Calculated density and volume per atom of crystals of space group P3m1

My calculations with rigid-ion Morse in LAMMPS gave the density and volume per atom of the 8 crystals of space group P3m1 shown in the table. Unlike the other columns, the mean atomic mass comes from the formula and not from the calculations.

| crystal | density (g/cm³) | mean atomic mass (u) | volume per atom (Å³) |
|---|---|---|---|
| MgNiO2 | 5.102 | 28.75 | 9.357 |
| Mg4Zn3NiO8 | 4.197 | 30.00 | 11.870 |
| BaSrCaMgSi2O8 | 4.268 | 33.82 | 13.160 |
| BaSrCaMgGe2O8 | 4.763 | 40.18 | 14.009 |
| BaSrCaMgSn2O8 | 5.011 | 46.77 | 15.497 |
| Ti3SiO8 | 1.919 | 24.97 | 21.607 |
| ZrTi3O8 | 1.962 | 30.23 | 25.594 |
| ZrSn3O8 | 2.650 | 47.95 | 30.044 |

I found the highest density for MgNiO2, at 5.102 g/cm³, while the lowest belongs to Ti3SiO8, at 1.919 g/cm³. As far as I can see, the density tends to be lower where the volume per atom is larger, with some exceptions. An example that breaks the pattern is BaSrCaMgSn2O8 compared with Mg4Zn3NiO8. Its volume per atom (15.497 Å³) is larger than that of Mg4Zn3NiO8 (11.870 Å³), and still its density (5.011 g/cm³) is higher than the 4.197 g/cm³ of Mg4Zn3NiO8. Density is the mean atomic mass divided by the volume per atom. For BaSrCaMgSn2O8 the mean atomic mass is 46.77 u, and for Mg4Zn3NiO8 it is 30.00 u. This is why BaSrCaMgSn2O8 is denser than Mg4Zn3NiO8, even though its volume per atom is larger. The comparison of ZrSn3O8 with Ti3SiO8 breaks the tendency too: ZrSn3O8 has a larger volume per atom, 30.044 Å³ rather than 21.607 Å³, but a density that is higher, 2.650 g/cm³ rather than 1.919 g/cm³. The higher density of ZrSn3O8 compared with Ti3SiO8 comes from its heavier atoms, 47.95 u on average against 24.97 u. This more than makes up for its larger volume per atom, since density is mean atomic mass over volume per atom. These results do not show that each crystal can be made. Some of them exist only on paper.